Calculated values of transverse speeds of sound for 9 crystals of space group I4/mmm that contain nitrogen follow. Method: SevenNet-l3i5. Program: SevenNet. Unlike the other columns, the mean atomic mass follows directly from the formula.

```
crystal     transverse speed of sound (km/s)  mean atomic mass (u)
Zr2TiN2O                                3.58                  45.7
YSc2N3                                  5.05                  36.8
Ti3C2N                                  5.77                  30.3
Ti2N2O                                  3.06                  27.9
Zr2N2O                                  2.79                  45.3
TiIn2Co5N2                              2.56                  60.0
Ti5In2CoN2                              2.75                  55.6
Hf2TiN2O                                2.73                  74.8
Sc2AlN3                                 5.76                  26.5
```

Range of the transverse speed of sound: from 2.56 km/s for TiIn2Co5N2 to 5.77 km/s for Ti3C2N. A higher mean atomic mass mostly goes with a lower transverse speed of sound in this table. YSc2N3 has a higher mean atomic mass than Ti2N2O (36.8 u against 27.9 u). Its transverse speed of sound is nevertheless higher: 5.05 km/s against 3.06 km/s.